I calculated the distance to the site's neighbours and change in volume per atom of 7 point defects in crystals that contain silver with PET-MAD-S 1.6, using UPET, and the values are collected below.

\begin{tabular}{lrrrr}
\hline
crystal & crystal structure & defect & mean distance to neighbours (Å) & change in volume (\%) \\
\hline
BaYAgTe3 & Cmcm & Bi-doped, cell of 36 atoms & 3.011 & 0.18 \\
InAg3 & P-6m2 & 3.7\% Au & 2.993 & 0.02 \\
Ag3Au & I4/mmm & Hg-doped, cell of 32 atoms & 2.949 & 0.53 \\
BaAgAs & P6\_3/mmc & Cd-doped, cell of 24 atoms & 2.680 & 1.00 \\
AgCl & R-3m & 12.5\% S, −3\% biaxial strain in the (111) plane & 2.581 & -1.07 \\
InAgSe2 & I-42d & Si-doped, cell of 40 atoms & 2.318 & -1.49 \\
AlAgO2 & R-3m & Cu-doped, cell of 28 atoms & 1.926 & -1.54 \\
\hline
\end{tabular}

As a tendency, I see a larger change in volume per atom in the crystals whose distance to the site's neighbours is larger. Bi-doped BaYAgTe3 and Cd-doped BaAgAs go against this. Bi-doped BaYAgTe3 has the larger distance to the site's neighbours of the two (3.011 Å against 2.680 Å), but its change in volume per atom of 0.18 % is smaller than the 1.00 % of Cd-doped BaAgAs. The largest distance to the site's neighbours I found is that of Bi-doped BaYAgTe3 (3.011 Å). The smallest distance to the site's neighbours is that of Cu-doped AlAgO2 (1.926 Å).